Below are calculated values of maximum atomic spin moment and density of states near the Fermi level for 6 point defects in crystals that contain silicon. The calculations used HSE06 in the unnamed code.

| crystal | crystal structure | defect | max. spin moment of an atom (μB) | DOS within 0.4 eV of the Fermi level (states/eV per atom) |
|---|---|---|---|---|
| CuRh2Si | Heusler | Mn-doped, cell of 32 atoms | 4.177 | 0.23 |
| Mn5Si3 | P6_3/mcm | Cu-doped, cell of 32 atoms | 3.796 | 0.33 |
| WSi2 | I4/mmm | 25% Fe | 3.494 | 0.27 |
| FeCo2Si | Heusler | Cu-doped, cell of 32 atoms | 3.252 | 0.21 |
| ZrNi2Si2 | I4/mmm | Co-doped, cell of 25 atoms | 1.576 | 0.36 |
| CoSi | CsCl type | 12.5% In | 0.931 | 0.22 |

Of all entries, Mn-doped CuRh2Si shows the largest maximum atomic spin moment (4.177 μB). The smallest maximum atomic spin moment belongs to CoSi with 12.5% In (0.931 μB). In this set, the maximum atomic spin moment does not follow the density of states near the Fermi level in any clear way.